Crystals that contain silver: elastic constant C11, minimum optical phonon frequency and elastic constant C44

What follows is a table of 7 crystals that contain silver. The elastic constant C11, minimum optical phonon frequency and elastic constant C44 in it were calculated at the PET-OMat-S level with UPET 0.3.1.

| crystal | structure | C11 (GPa) | min. optical phonon at Γ (cm⁻¹) | C44 (GPa) |
|---|---|---|---|---|
| Co2AgSn | Heusler | 161.8 | 153.6 | 90 |
| TiCu2Ag | I-4m2 | 139.4 | 129.6 | 74 |
| MnAgPtGe | F-43m | 104.0 | 83.3 | 44 |
| Sm2AgAuSb4 | P-4m2 | 110.8 | 41.8 | 33 |
| Ag3Pd3Sn2 | R-3m | 160.2 | 39.8 | 15 |
| AgGaS2 | I-42d | 80.3 | 35.9 | 26 |
| CoAgW4 | R-3m | 340.1 | -62.0 | 10 |

Of all the entries, CoAgW4 has the lowest elastic constant C44 (10 GPa), while Co2AgSn has the highest (90 GPa). On the whole, elastic constant C44 and minimum optical phonon frequency rise together here. Where the elastic constant C44 is higher, the minimum optical phonon frequency is usually higher as well. For AgGaS2 and Ag3Pd3Sn2, the elastic constant C44 is 26 GPa and 15 GPa, and the minimum optical phonon frequency is 35.9 cm⁻¹ and 39.8 cm⁻¹. Here the crystal with the higher elastic constant C44 has the lower minimum optical phonon frequency, against the tendency. Keep in mind that a negative value among these phonon frequencies marks an imaginary frequency. When one shows up, the structure is not stable in this form.